Collected here are the maximum atomic spin moment and lattice parameter b of 8 crystals of space group P2/m that contain cobalt. None of the values is taken from experiment, since each was obtained in an LDA calculation with VASP.

| crystal | max. spin moment of an atom (μB) | b (Å) |
|---|---|---|
| Fe3CoPt8 | 2.93 | 3.790 |
| Fe3CoPd8 | 3.07 | 3.750 |
| Fe3CoNi8 | 2.67 | 3.434 |
| TiFe5Co6 | 2.58 | 2.848 |
| Zn2Co4AgAu | 1.35 | 2.643 |
| FeCoNiPt | 2.71 | 2.600 |
| Co5Ni2Pt3 | 1.65 | 2.585 |
| FeCo2Ni3 | 2.39 | 2.409 |

The lattice parameter b and the maximum atomic spin moment broadly rise together: crystals whose lattice parameter b is larger usually also have a larger maximum atomic spin moment. One pair that departs from this trend is TiFe5Co6 and FeCoNiPt. Although the lattice parameter b of TiFe5Co6 is larger (2.848 Å compared with 2.600 Å), its maximum atomic spin moment of 2.58 μB is smaller than the 2.71 μB found for FeCoNiPt. The same kind of deviation also occurs for Zn2Co4AgAu relative to FeCo2Ni3, where a larger lattice parameter b (2.643 Å versus 2.409 Å) is accompanied by a maximum atomic spin moment that is smaller (1.35 μB versus 2.39 μB). In Fe3CoNi8 3.434 Å, Fe3CoPd8 3.750 Å, Fe3CoPt8 3.790 Å, where only one element changes from one member of its group to the next, the lattice parameter b becomes larger step by step.